The table holds calculated surface energy and mean nearest-neighbour distance for 13 films with (110) faces. The method was PET-MAD-S 1.6, and the program was UPET.

```json
[
  {"crystal": "Cs2InAgF6(110)", "crystal structure": "Fm-3m", "film": "12.7 Å", "surface energy (J/m²)": 0.40, "mean nearest-neighbour distance (Å)": 2.3047},
  {"crystal": "AlGaNi2(110)", "crystal structure": "Heusler", "film": "8.1 Å", "surface energy (J/m²)": 1.44, "mean nearest-neighbour distance (Å)": 2.4380},
  {"crystal": "W(110)", "crystal structure": "bcc", "film": "13.5 Å", "surface energy (J/m²)": 3.51, "mean nearest-neighbour distance (Å)": 2.6956},
  {"crystal": "InAgSe2(110)", "crystal structure": "I-42d", "film": "6.4 Å", "surface energy (J/m²)": 0.35, "mean nearest-neighbour distance (Å)": 2.5581},
  {"crystal": "K(110)", "crystal structure": "bcc", "film": "18.7 Å", "surface energy (J/m²)": 0.11, "mean nearest-neighbour distance (Å)": 4.6001},
  {"crystal": "YHg(110)", "crystal structure": "CsCl type", "film": "13.0 Å", "surface energy (J/m²)": 1.06, "mean nearest-neighbour distance (Å)": 3.1991},
  {"crystal": "Na2PS3(110)", "crystal structure": "C2/m", "film": "16.7 Å", "surface energy (J/m²)": 0.21, "mean nearest-neighbour distance (Å)": 2.2937},
  {"crystal": "CsYHgSe3(110)", "crystal structure": "Cmcm", "film": "8.1 Å", "surface energy (J/m²)": 0.33, "mean nearest-neighbour distance (Å)": 2.8023},
  {"crystal": "LaAu(110)", "crystal structure": "CsCl type", "film": "15.8 Å", "surface energy (J/m²)": 0.77, "mean nearest-neighbour distance (Å)": 3.1208},
  {"crystal": "NbC(110)", "crystal structure": "rock salt", "film": "12.6 Å", "surface energy (J/m²)": 3.25, "mean nearest-neighbour distance (Å)": 2.1862},
  {"crystal": "BaTe(110)", "crystal structure": "rock salt", "film": "19.7 Å", "surface energy (J/m²)": 0.59, "mean nearest-neighbour distance (Å)": 3.4507},
  {"crystal": "LiCdAs(110)", "crystal structure": "half-Heusler", "film": "8.9 Å", "surface energy (J/m²)": 0.59, "mean nearest-neighbour distance (Å)": 2.6550},
  {"crystal": "LiIn2Ru(110)", "crystal structure": "Heusler", "film": "4.5 Å", "surface energy (J/m²)": 0.92, "mean nearest-neighbour distance (Å)": 2.7150}
]
```

The surface energy and the mean nearest-neighbour distance show no clear relation in this table. Of all the crystals, W(110) has the highest surface energy. It is 3.51 J/m². At the other end stands K(110), with 0.11 J/m².